We worked through 16 films that contain zinc in the unnamed plane-wave code, computing the ionisation energy and surface energy of each with r2SCAN+rVV10, and the results went into the table below.

| crystal | crystal structure | film | ionisation energy (eV) | surface energy (J/m²) |
|---|---|---|---|---|
| ZnMoN2(11-20) | P6_3/mmc | 7.2 Å | 4.06 | 3.07 |
| ZrZnN2(11-20) | P3m1 | 9.8 Å | 4.52 | 1.82 |
| Y2ZnNiO6(11-20) | R-3 | 10.9 Å | 6.64 | 1.57 |
| MgZnO2(11-20) | R3m | 8.1 Å | 5.61 | 1.49 |
| MgZn3O4(11-20) | P3m1 | 8.2 Å | 5.94 | 1.43 |
| InGaZnO4(11-20) | R3m | 6.7 Å | 6.54 | 1.40 |
| Mg2ZnO3(010) | Immm | 8.6 Å | 5.16 | 1.19 |
| Mg2ZnHgO4(010) | Amm2 | 12.0 Å | 5.68 | 0.92 |
| ZnS(11-20) | wurtzite | 5.8 Å | 6.47 | 0.67 |
| ZnInAsTe(11-20) | R3m | 8.6 Å | 5.29 | 0.56 |
| ZnTe(11-20) | P6_422 | 11.4 Å | 5.03 | 0.54 |
| MgZnTe2(110) | I-42d | 15.5 Å | 5.75 | 0.45 |
| Zn4TeSe2S(11-20) | P3m1 | 10.0 Å | 5.62 | 0.41 |
| Zn2AsBr(11-20) | R3m | 6.1 Å | 5.66 | 0.40 |
| MgZn2Te3(11-20) | P3m1 | 4.4 Å | 5.81 | 0.37 |
| HgZnTe2(110) | I-42d | 6.7 Å | 5.28 | 0.36 |

Of all the crystals, Y2ZnNiO6(11-20) had the highest ionisation energy, 6.64 eV, and ZnMoN2(11-20) had the lowest ionisation energy, 4.06 eV. Knowing the surface energy of a crystal in this set told us little about its ionisation energy.